Calculated maximum gap near the Fermi level and distance to the site's neighbours of point defects in crystals that contain silicon

Below are the maximum gap near the Fermi level and distance to the site's neighbours of 10 point defects in crystals that contain silicon. None of these numbers comes from experiment. They were all calculated in CP2K at the LDA level.

| crystal | crystal structure | defect | max. gap near the Fermi level (eV) | mean distance to neighbours (Å) |
|---|---|---|---|---|
| SiGe2 | I-4m2 | Bi-doped, cell of 30 atoms | 0.46 | 2.6681 |
| ZnSiP2 | I-42d | 10% Sn | 1.19 | 2.4512 |
| SiGe3 | C2/m | 4.17% Al | 0.26 | 2.4141 |
| SiGe | P2_1/m | 12.5% Ga, −1.2% biaxial strain in the (001) plane | 0.38 | 2.3887 |
| CdSiP2 | I-42d | 10% Zn | 1.25 | 2.3756 |
| ZnSiAsP | Cc | Ge-doped, cell of 32 atoms | 1.07 | 2.3544 |
| Si2GeSn | R3m | B-doped, cell of 28 atoms | 0.28 | 2.1931 |
| Si7GeSn2 | Cm | 7.14% B | 0.25 | 2.1382 |
| SiPbC2 | P3m1 | Al-doped, cell of 48 atoms | 0.77 | 2.0560 |
| Si7SnC8 | R3m | 4.76% Ga | 0.46 | 1.9912 |

Which crystal has the largest distance to the site's neighbours? It is Bi-doped SiGe2, at 2.6681 Å. The smallest belongs to Si7SnC8 with 4.76% Ga, at 1.9912 Å. In this table, knowing the maximum gap near the Fermi level of a crystal tells you little about its distance to the site's neighbours. The two are not clearly linked. In this table, 3 crystals contain tin. Their mean distance to the site's neighbours is 2.1075 Å. The remaining crystals average 2.3869 Å.